## Energy above the bulk and minimum direct gap across sheets that contain selenium

The values below are calculated with PBE+D3(BJ) in GPAW and cover the energy above the bulk and minimum direct gap of 17 sheets that contain selenium.

```
crystal,form,energy above the bulk (J/m²),minimum direct gap (eV)
TiSn2Se2S4,single layer,0.37,0.64
Bi4Sb2Te6Se3,single layer,0.43,0.96
ScBiSb2Te3Se3,single layer,0.42,1.13
Bi2TeSe2,3 layers,0.43,0.63
Ga2Sb4Te3Se6,2 layers,0.47,0.41
HfSnSe4,2 layers,0.40,0.90
Mo3SeS5,single layer,0.53,1.73
ZrHf2Se2S4,2 layers,0.42,0.88
Al2GaInSe6,single layer,0.44,0.52
Ga3SeS2,2 layers,0.30,1.80
Pt5Se8S2,single layer,0.63,1.31
Ta2GaBiSe8,2 layers,0.39,0.80
Al2TeSe,3 layers,0.29,1.60
In8Te2Se5S,2 layers,0.31,1.06
PtSnTeSeS2,single layer,0.47,0.29
ZrHfSeS5,2 layers,0.40,0.87
HfSn3Se8,3 layers,0.39,0.37
```

Across the table, the energy above the bulk does not follow the minimum direct gap in any clear way. Ga3SeS2 has the largest minimum direct gap in the table (1.80 eV), and PtSnTeSeS2 has the smallest minimum direct gap (0.29 eV).